For each of 8 point defects in crystals that contain gallium, the maximum atomic spin moment, distance to the site's neighbours and gap between filled and empty levels were calculated using PBE as implemented in the unnamed code, and the results are collected in the following table.

| crystal | crystal structure | defect | max. spin moment of an atom (μB) | mean distance to neighbours (Å) | gap between filled and empty levels (eV) |
|---|---|---|---|---|---|
| Al2GaInO6 | Cm | 25% Cd | 0.11 | 2.2462 | 0.00 |
| Al2GaN3 | Cm | Hg-doped, cell of 36 atoms | 0.15 | 2.2222 | 0.00 |
| Sr6AlGaN6 | P-6 | C-doped, cell of 28 atoms | 0.42 | 1.9671 | 0.00 |
| GaInCu2O4 | P-3m1 | Pt-doped, cell of 32 atoms | 0.20 | 2.0080 | 0.02 |
| Al2Ga3InN6 | Cm | 25% Mn | 3.08 | 1.9977 | 0.04 |
| AlGaO3 | R32 | 16.7% N | 0.56 | 2.0112 | 0.36 |
| Ga2TeS2 | I4_1md | 12.5% As | 0.35 | 2.4603 | 0.65 |
| Al3Ga2InN6 | P1 | Fe-doped, cell of 36 atoms | 3.44 | 1.9925 | 1.11 |

As a rule, though not in every case, the gap between filled and empty levels is larger for crystals whose maximum atomic spin moment is larger. A comparison of C-doped Sr6AlGaN6 and Pt-doped GaInCu2O4 runs against this tendency. C-doped Sr6AlGaN6 has the larger maximum atomic spin moment of the two (0.42 μB against 0.20 μB), while its gap between filled and empty levels (0.00 eV) is smaller than that of Pt-doped GaInCu2O4 (0.02 eV).